## Maximum shift of a host atom and maximum atomic spin moment of nitrogen vacancies

For 10 nitrogen vacancies we calculated maximum shift of a host atom and maximum atomic spin moment with PBE, using the unnamed plane-wave code, and collected the results in the table.

```
crystal,crystal structure,defect,max. shift of a host atom (Å),max. spin moment of an atom (μB)
Fe8CN,Fm-3m,"N vacancy, cell of 39 atoms",0.07,3.011
Mn2HN,R-3m,"N vacancy, cell of 27 atoms",0.05,1.806
BN,wurtzite,"N vacancy, cell of 47 atoms",0.11,0.196
Si9Ge3N16,P1,"N vacancy (site 3 of 16), cell of 27 atoms",0.17,0.093
Si2GeN4,I-42d,"N vacancy, cell of 27 atoms",0.10,0.092
Y2AlGa2InN6,P1,"N vacancy (site 4 of 6), cell of 35 atoms",0.20,0.070
MgZnSi2N4,P2_1,"N vacancy (site 1 of 4), cell of 31 atoms",0.14,0.064
Ge3N4,P6_3/m,"N vacancy (site 1 of 2), cell of 41 atoms",0.09,0.045
Al5GaN6,Cm,"N vacancy (site 3 of 6), cell of 35 atoms",0.06,0.027
AlN,zinc blende,"N vacancy, cell of 53 atoms",0.02,0.011
```

We see no clear relation between the maximum shift of a host atom and the maximum atomic spin moment here. The 3 crystals that contain silicon have a mean maximum shift of a host atom of 0.14 Å. The others average 0.09 Å.